## Density of states near the Fermi level and substitution energy of vanadium-doped crystals

The table lists density of states near the Fermi level and substitution energy for 11 vanadium-doped crystals. We compute every value with r2SCAN, running VASP 6.6.1.

```
crystal   crystal structure                            defect  DOS within 0.4 eV of the Fermi level (states/eV per atom)  substitution energy (eV)
TiAl6W               P4/mmm         V-doped, cell of 32 atoms                                                        0.3                     −0.71
MgCr5Se8              F-43m         V-doped, cell of 28 atoms                                                        0.2                     −0.40
TaSe2                     –  V-doped, sheet, cell of 36 atoms                                                        0.4                     −0.32
Ta3WN4                P-6m2         V-doped, cell of 32 atoms                                                        0.3                     −0.06
Ta2GaC             P6_3/mmc         V-doped, cell of 32 atoms                                                        0.4                      0.09
Ti2MoSi6               C222         V-doped, cell of 36 atoms                                                        0.3                      0.13
TaNbC2                P-6m2         V-doped, cell of 32 atoms                                                        0.4                      0.36
TiAg                 P4/nmm         V-doped, cell of 32 atoms                                                        0.6                      0.73
HfB2                 P6/mmm         V-doped, cell of 24 atoms                                                        0.2                      1.63
ZrHfTiN3               P3m1         V-doped, cell of 24 atoms                                                        0.4                      1.82
ZrHf3C4                Pmmm         V-doped, cell of 32 atoms                                                        0.2                      1.85
```

We find no clear link between density of states near the Fermi level and substitution energy across this table. The defect energies we give are for neutral defects, with atoms exchanged with the pure elements.